For 10 crystals of three elements, the maximum atomic spin moment and formation energy were calculated with PBEsol using CP2K, and the results are collected in the table below. The mean atomic mass in the table is not a calculated result but follows directly from the chemical formula.

```
crystal                    mean atomic mass (u)  max. spin moment of an atom (μB)  formation energy (eV/atom)
MnCdSe2 (R-3m)                            81.32                             4.635                      -0.449
Cr3WSb4 (P2/m)                           103.36                             3.367                       0.347
Fe2Ni5Pt (Cmmm)                           75.03                             3.087                      -0.136
FeRhSi (P-62m)                            62.28                             2.752                      -0.428
Fe2CoNi2 (P4/n)                           57.60                             2.685                       0.023
TaVO4 (Pmma)                              49.31                             1.862                      -2.530
MgCoO3 (cubic perovskite)                 26.25                             1.803                      -1.199
Fe3NiB4 (Pm)                              33.68                             0.996                      -0.400
K2CuBr4 (P4/mmm)                          65.91                             0.408                      -1.327
WMoO5 (Pmmm)                              51.40                             0.000                      -2.086
```

On the whole, the maximum atomic spin moment tends to rise with the mean atomic mass. The tendency does not hold for K2CuBr4 and TaVO4. The mean atomic mass is 65.91 u for K2CuBr4 and 49.31 u for TaVO4, while the maximum atomic spin moment is 0.408 μB and 1.862 μB respectively, so the maximum atomic spin moment of K2CuBr4 is smaller. WMoO5 and MgCoO3 provide a further counter-example. The mean atomic mass is higher for WMoO5 than for MgCoO3, at 51.40 u and 26.25 u respectively, whereas the maximum atomic spin moment of WMoO5 (0.000 μB) is smaller than that of MgCoO3 (1.803 μB).